I used Quantum ESPRESSO 7.5 with LDA to calculate the volume per atom and band gap of 9 crystals that contain barium, and the table lists the results. The mean atomic mass is fixed by the formula of each crystal and is therefore not a calculated result.

```
crystal	structure	mean atomic mass (u)	volume per atom (Å³)	band gap (eV)
BaHg	CsCl type	169	32.598	0.00
BaSeS	Cc	83	29.275	0.86
BaCdPF	P4/nmm	75	20.954	0.94
BaSi2	P4_332	64	24.130	0.00
BaCuSF	P4/nmm	63	17.716	1.41
BaGaSiH	P3m1	59	19.391	0.40
BaTiS3	R3m	56	21.105	0.00
BaSrZr2O6	Amm2	50	14.059	3.27
BaSrZrTiO6	Pmmm	46	12.944	2.32
```

BaHg has the largest volume per atom in the table, at 32.598 Å³, while BaSrZrTiO6 has the smallest, at 12.944 Å³. Where one crystal has a higher mean atomic mass than another, its volume per atom is in most cases larger too. BaCuSF does not fit this tendency: its mean atomic mass is higher than that of BaTiS3 (63 u against 56 u), yet its volume per atom is smaller (17.716 Å³ against 21.105 Å³).